### Record of Fermi velocity, degree of spin polarisation near the Fermi level, maximum atomic spin moment and density of states near the Fermi level for crystals of two elements

This entry records the Fermi velocity, degree of spin polarisation near the Fermi level, maximum atomic spin moment and density of states near the Fermi level of 11 crystals of two elements. The values came from TPSS calculations run in VASP.

\begin{tabular}{lrrrrr}
\hline
crystal & structure & mean Fermi velocity (×10⁵ m/s) & degree of spin polarisation (\%) & max. spin moment of an atom (μB) & DOS within 0.2 eV of the Fermi level (states/eV per atom) \\
\hline
MnZn3 & Cu3Au type & 5.0 & 29.43 & 2.9 & 0.6 \\
MnPt3 & Cu3Au type & 4.2 & 21.38 & 3.8 & 0.8 \\
FeCo3 & Cu3Au type & 3.5 & 63.66 & 2.6 & 0.9 \\
CrB2 & P6/mmm & 3.1 & 45.30 & 1.4 & 0.7 \\
FeNi3 & Cu3Au type & 3.1 & 58.86 & 2.9 & 0.7 \\
Co2Pd & P4/mmm & 2.7 & 78.32 & 2.1 & 1.2 \\
GaFe3 & Fm-3m & 2.6 & 44.42 & 2.4 & 0.9 \\
Fe3Si & Fm-3m & 2.5 & 3.81 & 2.5 & 0.7 \\
TiCu3 & Cu3Au type & 2.4 & 31.26 & 0.7 & 1.4 \\
TbSe & rock salt & 0.8 & 90.49 & 5.4 & 3.7 \\
ErP & rock salt & 0.6 & 95.10 & 2.7 & 3.5 \\
\hline
\end{tabular}

In most cases, a crystal with a higher Fermi velocity showed a lower density of states near the Fermi level. Against this tendency, the density of states near the Fermi level of FeCo3 (0.9 states/eV per atom) was higher than that of Fe3Si (0.7 states/eV per atom), even though FeCo3 had the higher Fermi velocity (3.5 ×10⁵ m/s against 2.5 ×10⁵ m/s). The Fermi velocity was highest for MnZn3 (5.0 ×10⁵ m/s) and lowest for ErP (0.6 ×10⁵ m/s).